Mean nearest-neighbour distance and surface energy in a set of films that contain selenium

We calculated the mean nearest-neighbour distance and surface energy of 9 films that contain selenium with Stillinger-Weber in LAMMPS, and the table collects the results.

| crystal | crystal structure | film | mean nearest-neighbour distance (Å) | surface energy (J/m²) |
|---|---|---|---|---|
| HgSe(110) | zinc blende | 17.4 Å | 2.6343 | 0.5 |
| Cd2HgTe2Se(11-20) | P3m1 | 9.0 Å | 2.7104 | 0.6 |
| Zn5Te4Se(010) | Cm | 8.5 Å | 2.5685 | 0.7 |
| Cd5TeSe2S2(100) | Imm2 | 8.6 Å | 2.5840 | 0.8 |
| ZnHgSeS(11-20) | R3m | 8.1 Å | 2.4291 | 0.8 |
| Zn4Te2SeS(010) | Cm | 10.4 Å | 2.4615 | 0.8 |
| ZnCd2SeS2(010) | Imm2 | 8.3 Å | 2.4699 | 0.9 |
| Zn2CdSe2S(010) | Cm | 8.1 Å | 2.4240 | 0.9 |
| Zn5Se2S3(11-20) | R3m | 7.9 Å | 2.3695 | 1.1 |

The surface energy and the mean nearest-neighbour distance tend to move in opposite directions: a higher surface energy usually means a smaller mean nearest-neighbour distance. The tendency does not hold for ZnCd2SeS2(010) and ZnHgSeS(11-20). Although ZnCd2SeS2(010) has the higher surface energy, 0.9 J/m² compared with 0.8 J/m², its mean nearest-neighbour distance of 2.4699 Å is larger than the 2.4291 Å of ZnHgSeS(11-20). Cd2HgTe2Se(11-20) has the largest mean nearest-neighbour distance in the table, 2.7104 Å, and Zn5Se2S3(11-20) the smallest, 2.3695 Å.